Density and c-axis product of resistivity and mean free path in a set of crystals of space group I4/mmm

This table holds calculated density and c-axis product of resistivity and mean free path for 9 crystals of space group I4/mmm. The method was PBE, run in VASP 6.6.1.

| crystal | density (g/cm³) | c-axis product of resistivity and mean free path (×10⁻¹⁶ Ω m²) |
|---|---|---|
| BaRh2P2 | 6.727 | 17.001 |
| LaAl4 | 3.846 | 10.358 |
| YRu2P2 | 7.453 | 11.714 |
| Ni3Cu | 8.942 | 8.961 |
| TlCo2S2 | 7.048 | 55.326 |
| Al2CoNi2 | 6.570 | 13.299 |
| LuNi2B2C | 8.496 | 9.798 |
| CuAuSn | 11.176 | 14.976 |
| LaMn2Si2 | 5.924 | 11.148 |

Knowing the c-axis product of resistivity and mean free path of a crystal here does not help to guess its density. Of all the crystals here, CuAuSn has the highest density: 11.176 g/cm³. At the other end sits LaAl4, with 3.846 g/cm³. PBE usually gives volumes slightly larger than measured. Densities therefore come out slightly too low.